**Computed lattice parameter a and band gap for crystals of space group I4/mmm that contain silver**

For 9 crystals of space group I4/mmm that contain silver, the lattice parameter a and band gap were calculated in Quantum ESPRESSO 7.5 with LDA, and the table collects the results.

```
crystal,a (Å),band gap (eV)
YAg2,3.63,0.00
Ti2Ag,2.84,0.00
ScAg2,3.46,0.00
KAg2BN2,4.03,0.00
SrAg2Si2,4.29,0.00
La2Ag2Ge3O10,3.63,0.37
La2Ti3Ag2O10,3.80,1.33
La2Hf3Ag2O10,3.96,1.47
La2Zr3Ag2O10,3.98,1.49
```

Of all entries, the lattice parameter a was largest for SrAg2Si2 (4.29 Å) and smallest for Ti2Ag (2.84 Å). We saw no clear link between the lattice parameter a and the band gap of these crystals. The lattice parameter a of KAg2BN2 (4.03 Å) was close to that of La2Zr3Ag2O10 (3.98 Å), yet their band gap differed clearly, 0.00 eV against 1.49 eV. Whether all of these crystals can be made was not settled by the calculations, and some are known only on paper.